Here we consider 10 crystals that contain indium and report their density, mean nearest-neighbour distance and formation energy, which were calculated at the PBEsol level with VASP. Note that the mean atomic mass is determined by the composition, not by the calculations.

| crystal | structure | mean atomic mass (u) | density (g/cm³) | mean nearest-neighbour distance (Å) | formation energy (eV/atom) |
|---|---|---|---|---|---|
| InCuAgAu | P3m1 | 120.80 | 11.89 | 2.739 | 0.077 |
| In3Co | P6_3/mmc | 100.85 | 7.28 | 2.567 | 0.284 |
| Al3In3Sb4As2 | P3m1 | 88.52 | 4.94 | 2.615 | -0.141 |
| AlIn4SbAs3P | P1 | 86.38 | 5.21 | 2.532 | -0.208 |
| Zr2InNi2 | P4/mbm | 82.93 | 8.23 | 2.630 | -0.552 |
| Zn4In2CuAgSe8 | Amm2 | 80.90 | 5.59 | 2.460 | -0.515 |
| In2B3Sb3As2 | Cm | 77.72 | 6.34 | 2.285 | 0.221 |
| SrMg2ZnIn | I4mm | 63.29 | 4.14 | 2.878 | -0.230 |
| Al2GaInNi4 | Pmmm | 59.16 | 7.81 | 2.486 | -0.460 |
| GaIn2N3 | P-3m1 | 56.90 | 8.21 | 2.234 | 0.078 |

Knowing the density of a crystal in this set says little about its mean nearest-neighbour distance. The highest density in the table belongs to InCuAgAu (11.89 g/cm³), and the lowest to SrMg2ZnIn (4.14 g/cm³).